This table holds calculated values of the densities of states near the Fermi level for 12 crystals of three elements. The calculations were done in VASP at the PBE level. The crystal structures were not relaxed with the same method. That step had already been done with PBEsol. The mean atomic mass is simply worked out from the formula, so it is not a result of the calculations.

```
crystal   structure  mean atomic mass (u)  DOS within 0.2 eV of the Fermi level (states/eV per atom)
Al3NiCu        P3m1                    41                                                       0.20
ZrTiSi4        F222                    42                                                       0.35
ZrTiSi2      Pmn2_1                    49                                                       0.29
Rb2SbCl6      Fm-3m                    56                                                       0.36
FeCoNi         Imm2                    58                                                       1.11
HfTiN2       P4/mmm                    64                                                       0.40
VW2Si6         C2/m                    65                                                       0.32
GaNi2As      Pmn2_1                    66                                                       0.36
HfMoN2        P-6m2                    76                                                       0.61
V3Sb2Se3      P-62m                    79                                                       0.72
LaCo2As2     I4/mmm                    81                                                       0.54
TiTaW          Imma                   138                                                       0.93
```

There is a general tendency for the density of states near the Fermi level to be higher in crystals whose mean atomic mass is higher. Compare LaCo2As2 with FeCoNi. Although the mean atomic mass of LaCo2As2 (81 u) is higher than that of FeCoNi (58 u), the density of states near the Fermi level of LaCo2As2 (0.54 states/eV per atom) is lower than that of FeCoNi (1.11 states/eV per atom). Averaged over the 3 crystals that contain silicon, the density of states near the Fermi level is 0.32 states/eV per atom, compared with 0.58 states/eV per atom for the remaining crystals.